Calculations with r2SCAN+D3(BJ), performed in VASP 6.6.1, yield the density, volume per atom and band gap of the 8 crystals of three elements listed below.

\begin{tabular}{lrrrr}
\hline
crystal & structure & density (g/cm³) & volume per atom (Å³) & band gap (eV) \\
\hline
BiTeCl & P6\_3mc & 6.23 & 33.06 & 1.5 \\
In8Se7S & R3m & 5.32 & 29.33 & 0.8 \\
VMo3Te8 & Pm & 7.56 & 24.90 & 0.0 \\
MoTeS & R3m & 6.72 & 21.06 & 0.6 \\
Re2WS6 & P-6m2 & 7.36 & 18.77 & 0.0 \\
WMoS4 & P-3m1 & 6.30 & 17.91 & 1.0 \\
Mo8TeSe3 & P3m1 & 9.12 & 17.19 & 0.0 \\
GaInO3 & P6\_3/mmc & 6.72 & 11.49 & 2.2 \\
\hline
\end{tabular}

- The band gap and the density tend to move in opposite directions across the table.
- Of GaInO3 and In8Se7S, it is GaInO3 that has the larger band gap (2.2 eV, against 0.8 eV for In8Se7S). Its density, however, is higher: 6.72 g/cm³ against 5.32 g/cm³.
- The 4 crystals that contain molybdenum have a mean band gap of 0.4 eV. For the remaining crystals the mean is 1.1 eV.